# Calculated electron affinity and minimum direct gap of films with (11-20) faces that contain sulfur

The values in the table were not taken from experiment but calculated with PBEsol in GPAW: they gave the electron affinity and minimum direct gap of 10 films with (11-20) faces that contain sulfur. We took the crystal structures as previously relaxed with r2SCAN.

| crystal | crystal structure | film | electron affinity (eV) | minimum direct gap (eV) |
|---|---|---|---|---|
| GeSnSeS(11-20) | R3m | 6.0 Å | 4.013 | 1.3 |
| Hg2TeS(11-20) | R3m | 8.8 Å | 4.398 | 0.8 |
| NaYS2(11-20) | R-3m | 3.9 Å | 2.617 | 3.1 |
| Mg4Se3S(11-20) | P-6m2 | 8.9 Å | 3.404 | 2.3 |
| YTlS2(11-20) | R-3m | 7.9 Å | 2.991 | 2.2 |
| Zn2BeS3(11-20) | P3m1 | 5.5 Å | 3.639 | 2.8 |
| HgPbS2(11-20) | R3m | 4.1 Å | 3.363 | 1.9 |
| HgGeS(11-20) | P3m1 | 8.9 Å | 4.416 | 1.1 |
| Hg3TeS2(11-20) | P3m1 | 4.4 Å | 3.921 | 1.4 |
| Hg2SeS(11-20) | P3m1 | 8.5 Å | 4.639 | 0.9 |

Crystals with a larger electron affinity mostly had a smaller minimum direct gap, though the tendency was not strict. One exception was Zn2BeS3(11-20). Its electron affinity of 3.639 eV was larger than the 2.991 eV of YTlS2(11-20), but its minimum direct gap of 2.8 eV was larger than the 2.2 eV of YTlS2(11-20).

We split the table into the 5 crystals that contain mercury and the others. The mean electron affinity was 4.147 eV for the first group and 3.333 eV for the second. Reading down the column, we found the largest electron affinity for Hg2SeS(11-20) (4.639 eV) and the smallest electron affinity for NaYS2(11-20) (2.617 eV).